### Lattice parameter b and volume per atom across a set of crystals of space group P2/m that contain nitrogen

Calculations with PBE in SIESTA 5.4.2 provide the lattice parameter b and volume per atom of the 11 crystals of space group P2/m that contain nitrogen gathered in the table below.

| crystal | b (Å) | volume per atom (Å³) |
|---|---|---|
| YScB2N4 | 2.69 | 10.158 |
| ZrWMo2N4 | 2.93 | 10.663 |
| HfTiTaNbN4 | 3.12 | 10.817 |
| Hf2TiCrN4 | 3.14 | 10.576 |
| ZrTiN2 | 3.14 | 10.974 |
| Ta6CN5 | 3.15 | 10.985 |
| YScAl2N4 | 3.15 | 10.870 |
| Hf3Nb3CN5 | 3.18 | 11.482 |
| Zr2HfN3 | 3.24 | 12.075 |
| Y2ScAlN4 | 3.27 | 12.474 |
| SrCu2N2 | 3.39 | 14.380 |

Among these crystals the lattice parameter b is largest for SrCu2N2, at 3.39 Å, and smallest for YScB2N4, at 2.69 Å. Comparing the volume per atom with the lattice parameter b, one finds that the two mostly rise together, a larger volume per atom going with a larger lattice parameter b in most of the table. Compare HfTiTaNbN4 and Hf2TiCrN4. Although the volume per atom of HfTiTaNbN4 is larger (10.817 Å³ against 10.576 Å³), its lattice parameter b (3.12 Å) is smaller than the 3.14 Å of Hf2TiCrN4.

Volumes calculated with PBE tend to be slightly larger than measured, so the resulting densities are slightly too low.